### The change in volume per atom, gap between filled and empty levels and substitution energy of point defects in crystals that contain fluorine from calculation

The calculations used PBE as implemented in VASP. They were carried out for 11 point defects in crystals that contain fluorine. The table gives the resulting change in volume per atom, gap between filled and empty levels and substitution energy.

\begin{tabular}{lrrrrr}
\hline
crystal & crystal structure & defect & change in volume (\%) & gap between filled and empty levels (eV) & substitution energy (eV) \\
\hline
AlTlF4 & I4/mcm & Si-doped, cell of 24 atoms & 9.78 & 0.00 & 3.524 \\
YF3 & ReO3 type & Sn-doped, cell of 32 atoms & -0.27 & 0.00 & 7.827 \\
InF3 & R-3c & Sn-doped, cell of 32 atoms & 2.07 & 0.00 & 1.051 \\
LiPF6 & R-3 & Ge-doped, +3\% biaxial strain in the (0001) plane, cell of 32 atoms & 2.50 & 0.00 & 4.120 \\
SnF2 & P4\_12\_12 & Li-doped, cell of 24 atoms & -6.77 & 0.00 & -0.324 \\
BaMgCl2F2 & Cm & Se-doped, cell of 24 atoms & 0.79 & 0.60 & 3.007 \\
CrF3 & R-3c & H-doped, cell of 32 atoms & -0.70 & 0.70 & 4.137 \\
Ca3PbF8 & Pm-3m & Cl-doped, cell of 24 atoms & 5.70 & 4.94 & 3.158 \\
BaSrCl2F2 & Imma & I-doped, cell of 24 atoms & 4.05 & 5.04 & 1.491 \\
MgF2 & Imma & Zn-doped, cell of 24 atoms & 0.98 & 5.81 & 3.693 \\
BaSrF4 & R-3m & Ca-doped, cell of 24 atoms & -1.92 & 6.34 & 0.325 \\
\hline
\end{tabular}

No clear tendency links the gap between filled and empty levels to the substitution energy here. The mean gap between filled and empty levels is 3.99 eV for the 3 crystals that contain barium. For the rest it is 1.43 eV. Each defect is neutral. Its energy counts exchanged atoms against the pure elements.